The table below holds the Young's modulus and elastic constant C44 of 14 crystals that contain indium, obtained from PET-MAD-S 1.6 calculations performed in UPET 0.3.1.

```
crystal         structure  Young's modulus (GPa)  C44 (GPa)
InAuPd2Sn2          P-3m1                   26.7          2
Ga2InB3N6            P3m1                  176.1         73
AlIn2AsP2           P-3m1                  110.8         50
Sc5InN6            P4/mmm                  356.3        155
AlInTeC               R3m                   65.5         11
InPtSn       half-Heusler                   77.5         30
InPt6Bi            P4/mmm                  156.9         70
GaInS2             P4/mmm                   75.1         24
LiIn2Cu3            P-3m1                   36.4         22
InBSbP               P3m1                  106.5         28
V2In               I4/mmm                  168.1         96
InMo3               Fm-3m                  100.4         76
In3AsP2            I4/mmm                  104.1         33
AlGa2In3Sb6          P3m1                   63.6         21
```

In most cases, the Young's modulus is higher where the elastic constant C44 is higher. Compared with AlIn2AsP2, InMo3 has a higher elastic constant C44, 76 GPa against 50 GPa, and nevertheless a lower Young's modulus, 100.4 GPa against 110.8 GPa. A further exception is LiIn2Cu3: its elastic constant C44 is higher than that of AlInTeC (22 GPa against 11 GPa), yet its Young's modulus is lower (36.4 GPa against 65.5 GPa). Among these crystals, the elastic constant C44 of Sc5InN6 is highest, at 155 GPa. That of InAuPd2Sn2 is lowest, at 2 GPa.

Some of the crystals considered here are hypothetical, and calculations of this type cannot show whether they can be prepared.